For 12 crystals that contain rhenium, we calculated the mean nearest-neighbour distances with PET-OMat-S, using UPET. The results are collected in the following table. No calculation is involved in the mean atomic mass. It is fixed by the formula.

```
crystal,structure,mean atomic mass (u),mean nearest-neighbour distance (Å)
ReMoO6,P2/m,47,1.88
Re2MoO9,I4/mmm,51,1.89
ReW2O9,P-3m1,58,1.91
Cu2IrReN6,R-3,59,1.92
Sr2NiReO6,I4/m,52,2.08
Mg4ReN4,P-43m,38,2.09
InRe6GeC2,P4/mmm,133,2.23
NbReSi4,C2/m,65,2.64
TiRe,Cmmm,117,2.66
RuRe,P-3m1,144,2.67
CoRe3,P6_3/mmc,154,2.68
RuRe,R-3m,144,2.73
```

On the whole, a higher mean atomic mass tends to come with a larger mean nearest-neighbour distance. This does not hold for ReW2O9 and Mg4ReN4. The mean atomic mass of ReW2O9 is higher (58 u against 38 u), but its mean nearest-neighbour distance of 1.91 Å is smaller than the 2.09 Å of Mg4ReN4. Of all crystals here, ReMoO6 comes out with the smallest mean nearest-neighbour distance, 1.88 Å. At the other end is RuRe (R-3m), with 2.73 Å.